Listed below are 7 crystals of space group P6_222 together with their band gaps. The values come from LAK calculations performed in VASP. All calculations start from structures relaxed with r2SCAN. The mean atomic mass is not a calculated result but follows directly from the chemical formula.

```
crystal,band gap (eV),mean atomic mass (u)
WC2,0.000,69.29
WPb2,0.000,199.41
WSn2,0.382,140.42
CrSi2,0.744,36.06
TiO2,4.043,26.62
GeO2,4.069,34.88
SiO2,6.009,20.03
```

Splitting the table by whether the crystals contain oxygen gives mean band gaps of 4.707 eV for those 3 and 0.281 eV for the rest. Taken as a whole, the entries with a higher mean atomic mass show a smaller band gap in most cases. One departure concerns WSn2 and WC2. The mean atomic mass is 140.42 u for WSn2 and 69.29 u for WC2, while the band gap is 0.382 eV and 0.000 eV respectively, so the band gap of WSn2 is larger despite the higher mean atomic mass.